Point defects in crystals that contain fluorine: gap between filled and empty levels and substitution energy

The table below lists the gap between filled and empty levels and substitution energy of 10 point defects in crystals that contain fluorine, calculated with PBE in VASP.

```
crystal  crystal structure                                                               defect  gap between filled and empty levels (eV)  substitution energy (eV)
LiF                 I4/mmm  Hg-doped, +0.5% biaxial strain in the (001) plane, cell of 32 atoms                                     0.230                       6.6
PbIF                     –                                    Bi-doped, sheet, cell of 24 atoms                                     0.738                       1.6
CsHF2               I4/mcm                                           Ba-doped, cell of 32 atoms                                     0.000                       0.7
AsH4F               P6_3mc                                            O-doped, cell of 36 atoms                                     1.442                       1.5
LiPF6                  R-3   Sn-doped, +3% biaxial strain in the (0001) plane, cell of 32 atoms                                     0.000                       4.2
PbF2              fluorite                                           Si-doped, cell of 24 atoms                                     2.862                       1.1
CaCuF4              I4/mcm                                            S-doped, cell of 24 atoms                                     0.000                       4.7
KAuF4               I4/mcm                                            O-doped, cell of 24 atoms                                     0.474                       2.8
BaZnSbF             P4/nmm                                           Li-doped, cell of 32 atoms                                     0.000                      -0.7
LiBiF6                 R-3                                           Mo-doped, cell of 32 atoms                                     0.000                      -4.2
```

The gap between filled and empty levels does not follow the substitution energy in any recognisable pattern here. Only neutral defects are considered here, and the energies assume exchange of atoms with the pure elements.